The table lists 8 titanium-doped crystals. For each, it gives the distance to the site's neighbours, density of states near the Fermi level and change in volume per atom. All values were calculated with r2SCAN in the unnamed plane-wave code.

```json
[
  {"crystal": "V3Pd", "crystal structure": "Pm-3n", "defect": "Ti-doped, cell of 32 atoms", "mean distance to neighbours (Å)": 2.809, "DOS within 0.4 eV of the Fermi level (states/eV per atom)": 1.2, "change in volume (%)": 0.6},
  {"crystal": "Mo", "crystal structure": "bcc", "defect": "Ti-doped, cell of 32 atoms", "mean distance to neighbours (Å)": 2.744, "DOS within 0.4 eV of the Fermi level (states/eV per atom)": 0.6, "change in volume (%)": -0.1},
  {"crystal": "NbSi2", "crystal structure": "P6_422", "defect": "Ti-doped, cell of 27 atoms", "mean distance to neighbours (Å)": 2.686, "DOS within 0.4 eV of the Fermi level (states/eV per atom)": 0.3, "change in volume (%)": -0.4},
  {"crystal": "AgPt3", "crystal structure": "Cu3Au type", "defect": "Ti-doped, cell of 32 atoms", "mean distance to neighbours (Å)": 2.756, "DOS within 0.4 eV of the Fermi level (states/eV per atom)": 0.8, "change in volume (%)": -0.4},
  {"crystal": "TaVC2", "crystal structure": "P4/mmm", "defect": "Ti-doped, cell of 32 atoms", "mean distance to neighbours (Å)": 2.140, "DOS within 0.4 eV of the Fermi level (states/eV per atom)": 0.5, "change in volume (%)": -0.7},
  {"crystal": "Hf2Ge", "crystal structure": "I4/mcm", "defect": "Ti-doped, cell of 24 atoms", "mean distance to neighbours (Å)": 3.180, "DOS within 0.4 eV of the Fermi level (states/eV per atom)": 0.4, "change in volume (%)": -0.9},
  {"crystal": "ZrNb3C4", "crystal structure": "R-3m", "defect": "Ti-doped, cell of 32 atoms", "mean distance to neighbours (Å)": 2.249, "DOS within 0.4 eV of the Fermi level (states/eV per atom)": 0.3, "change in volume (%)": -1.3},
  {"crystal": "HfB2", "crystal structure": "P6/mmm", "defect": "Ti-doped, cell of 24 atoms", "mean distance to neighbours (Å)": 2.474, "DOS within 0.4 eV of the Fermi level (states/eV per atom)": 0.1, "change in volume (%)": -1.5}
]
```

A higher density of states near the Fermi level mostly goes with a larger change in volume per atom. The link is not strict. Ti-doped TaVC2 and Ti-doped NbSi2 break this trend. Ti-doped TaVC2 has the higher density of states near the Fermi level of the two, 0.5 states/eV per atom against 0.3 states/eV per atom. Yet its change in volume per atom is smaller: -0.7 % against -0.4 %. Ti-doped V3Pd has the highest density of states near the Fermi level in the table, at 1.2 states/eV per atom. Ti-doped HfB2 has the lowest, at 0.1 states/eV per atom.